Calculations with PET-OMat-S in UPET gave the volume per atom, minimum optical phonon frequency and maximum zone-centre phonon frequency without LO shift of 12 crystals of space group Cmm2, which the table reports.

| crystal | volume per atom (Å³) | min. optical phonon at Γ (cm⁻¹) | max. phonon at Γ, no LO shift (cm⁻¹) |
|---|---|---|---|
| WSiGe2O8 | 10.0 | 152.5 | 849.25 |
| Nb2IrWO8 | 12.0 | 108.7 | 719.82 |
| Ni3Pd5 | 13.8 | 86.7 | 243.34 |
| HfTiTa2O8 | 12.0 | 84.9 | 697.05 |
| Co5Ir3 | 12.3 | 84.9 | 229.97 |
| Cu5Ir3 | 13.1 | 59.5 | 231.30 |
| ZrSiGe2O8 | 10.1 | 55.4 | 822.14 |
| Mg3HgSe2S2 | 25.9 | 39.5 | 317.80 |
| Mg3Zn2Hg3Se8 | 27.4 | 22.9 | 294.24 |
| Al5Co3Cu4 | 13.2 | -43.5 | 401.20 |
| Ti2VGeO8 | 10.4 | -122.0 | 767.38 |
| HfTi2MoO8 | 11.5 | -285.6 | 771.59 |

As a tendency, the crystals with the higher maximum zone-centre phonon frequencies without LO shift have the smaller volumes per atom. Compared with Co5Ir3, Mg3HgSe2S2 has a higher maximum zone-centre phonon frequency without LO shift (317.80 cm⁻¹ against 229.97 cm⁻¹) but a volume per atom that is larger (25.9 Å³ against 12.3 Å³). This pair runs against the tendency. Splitting the table gives 6 crystals that contain oxygen, with a mean volume per atom of 11.0 Å³. The other crystals average 17.6 Å³. Imaginary phonon frequencies are reported in the table as negative values. Where they occur, the structure is not stable in this form.